# Computed values of basal-plane phonon-limited resistivity at 300 K, volume per atom, electron–phonon coupling constant and density for crystals of two elements

Listed here are the basal-plane phonon-limited resistivity at 300 K, volume per atom, electron–phonon coupling constant and density of 10 crystals of two elements, each value calculated with r2SCAN in the unnamed plane-wave code.

| crystal | structure | basal-plane phonon-limited resistivity at 300 K (μΩ cm) | volume per atom (Å³) | electron–phonon coupling λ | density (g/cm³) |
|---|---|---|---|---|---|
| TaNi3 | I4/mmm | 8.83 | 12.0 | 0.2 | 12.35 |
| Cu3Ag | I4/mmm | 2.18 | 12.9 | 0.2 | 9.58 |
| Cu2Ge | P-62m | 17.15 | 13.1 | 0.5 | 8.41 |
| W3N | P6_322 | 55.94 | 13.2 | 0.9 | 17.76 |
| AgRu3 | I4/mmm | 23.43 | 14.3 | 1.0 | 11.95 |
| PtIr3 | P-6m2 | 18.94 | 14.5 | 0.8 | 22.02 |
| Al3Cu | I4/mmm | 4.22 | 14.7 | 0.4 | 4.07 |
| NbMo2 | P4/mmm | 4.69 | 16.3 | 0.3 | 9.66 |
| AgAu3 | P-3m1 | 2.84 | 17.5 | 0.2 | 16.61 |
| CsAu2 | P6/mmm | 9.93 | 33.2 | 0.2 | 8.78 |

Where the electron–phonon coupling constant is larger, the basal-plane phonon-limited resistivity at 300 K tends to be higher too. The tendency does not hold for Al3Cu and CsAu2. The electron–phonon coupling constant of Al3Cu is larger (0.4 against 0.2), but its basal-plane phonon-limited resistivity at 300 K (4.22 μΩ cm) is lower than that of CsAu2 (9.93 μΩ cm).